The distance to the site's neighbours and change in volume per atom of point defects in crystals that contain sodium

Calculated values of the distance to the site's neighbours and change in volume per atom are given below for 11 point defects in crystals that contain sodium. They were obtained with PBE, using GPAW 26.7.0.

| crystal | crystal structure | defect | mean distance to neighbours (Å) | change in volume (%) |
|---|---|---|---|---|
| NaBi | P4/mmm | 25% Ge | 3.442 | -2.52 |
| RbNaHI | P4mm | 25% Te | 3.204 | -0.79 |
| KNa2AuO2 | Pnnm | 12.5% Cl | 2.768 | 10.68 |
| Na2BrF | P4/mmm | S-doped, cell of 32 atoms | 2.733 | -0.93 |
| NaAgCl2 | P2/m | S-doped, cell of 24 atoms | 2.663 | -0.62 |
| Na2LiGaAs2 | Cmce | Ge-doped, cell of 24 atoms | 2.659 | 0.54 |
| NaSn2As2 | R-3m | Si-doped, cell of 35 atoms | 2.659 | -0.02 |
| BaNaLi4Si2 | Pmm2 | 12.5% Ga | 2.649 | -0.72 |
| BaNa4N2 | I4_1/amd | O-doped, cell of 28 atoms | 2.234 | 0.00 |
| Na2TeO | P31m | 16.7% N | 2.204 | 1.84 |
| NaLiGaH2 | I4mm | Si-doped, cell of 25 atoms | 1.602 | -1.47 |

At one end of the range lies KNa2AuO2 with 12.5% Cl, with a change in volume per atom of 10.68 %, and at the other end lies NaBi with 25% Ge, with a change in volume per atom of -2.52 %. For these crystals, knowledge of the change in volume per atom gives no clear indication of the distance to the site's neighbours.